Below are volume per atom and density for 14 crystals that contain titanium. The values were computed with r2SCAN, using the unnamed code. Mean atomic masses are taken from the formulas, not from the calculations.

```
crystal,structure,volume per atom (Å³),mean atomic mass (u),density (g/cm³)
Ti3CN2,P-3m1,9.69,30.60,5.242
TiO,WC type,9.59,31.93,5.528
ZrTi3N4,P-6m2,10.13,36.36,5.958
TiV2C,Cmcm,11.45,40.44,5.865
Ti2Sn3O10,P4_2/mnm,11.42,40.79,5.931
Ba2SrTi3O9,Cmmm,12.47,43.32,5.769
TiSn3O8,C222,13.11,44.33,5.615
TiMo2N3,P-3m1,9.84,46.96,7.924
Ti2Ni,antifluorite,16.43,51.48,5.202
ZrTiSi2Ge2,C2,16.19,56.75,5.821
TiTaNb2C4,P3m1,12.77,57.83,7.522
TiTaC2,R3m,13.55,63.21,7.749
Zr4Ti4CuAg3,I4mm,18.70,78.63,6.984
TiPt8,I4/mmm,15.15,178.72,19.585
```

Crystals with a larger volume per atom mostly have a higher mean atomic mass as well. The tendency does not hold for TiV2C and TiMo2N3. Although the volume per atom of TiV2C (11.45 Å³) is larger than that of TiMo2N3 (9.84 Å³), its mean atomic mass (40.44 u) is lower than that of TiMo2N3 (46.96 u). Ti2Ni and TiTaC2 form another exception: Ti2Ni has the larger volume per atom (16.43 Å³ against 13.55 Å³), yet its mean atomic mass is lower (51.48 u against 63.21 u).